The table below lists the density and lattice parameter a of 6 crystals of space group P-43m. I calculated all values with PBEsol+D3(BJ)-ATM in the unnamed code.

```
crystal   density (g/cm³)  a (Å)
GaAl3N4              4.07  4.386
Ga4SbP3              4.77  5.560
In4SbP3              5.22  5.984
Ga3AlN4              5.52  4.446
Zn3HgTe4             6.61  6.108
ZnHg3Te4             7.72  6.327
```

No crystal in the table has a density above that of ZnHg3Te4 (7.72 g/cm³) or below that of GaAl3N4 (4.07 g/cm³). A higher density tends to come with a larger lattice parameter a here, although the pattern is not strict. Among the exceptions I count Ga3AlN4 and Ga4SbP3. Here the crystal with the higher density, Ga3AlN4 (5.52 g/cm³ against 4.77 g/cm³), has the smaller lattice parameter a (4.446 Å against 5.560 Å).